**The volume per atom and effective electron mass of crystals that contain magnesium**

None of the numbers in this table were measured. They are the volume per atom and effective electron mass of 10 crystals that contain magnesium, computed with PW91 in SIESTA.

| crystal | structure | volume per atom (Å³) | electron mass (mₑ) |
|---|---|---|---|
| MgCd4SeS4 | R3m | 26.301 | 0.135 |
| Mg3CdS4 | Amm2 | 25.373 | 0.245 |
| MgS | P6_3mc | 23.683 | 0.248 |
| MgCl2 | rutile | 22.891 | 0.367 |
| MgZn3Cd2O6 | Cm | 13.691 | 0.138 |
| Mg3CdO4 | Cm | 13.494 | 0.273 |
| MgO | wurtzite | 12.339 | 0.328 |
| MgZnO2 | P-4m2 | 12.324 | 0.255 |
| Mg2Ga3InO8 | R-3m | 11.621 | 0.256 |
| MgF2 | rutile | 11.589 | 0.523 |

Crystals with a larger volume per atom tend to have a smaller effective electron mass. The tendency does not hold everywhere. Compared with MgZnO2, MgCl2 has a larger volume per atom (22.891 Å³ against 12.324 Å³) but a larger effective electron mass (0.367 mₑ against 0.255 mₑ). Of all the crystals in the table, MgF2 has the largest effective electron mass, at 0.523 mₑ, and MgCd4SeS4 has the smallest, at 0.135 mₑ.

One limitation applies throughout: calculations like these do not establish that each crystal can be made, and some are purely hypothetical.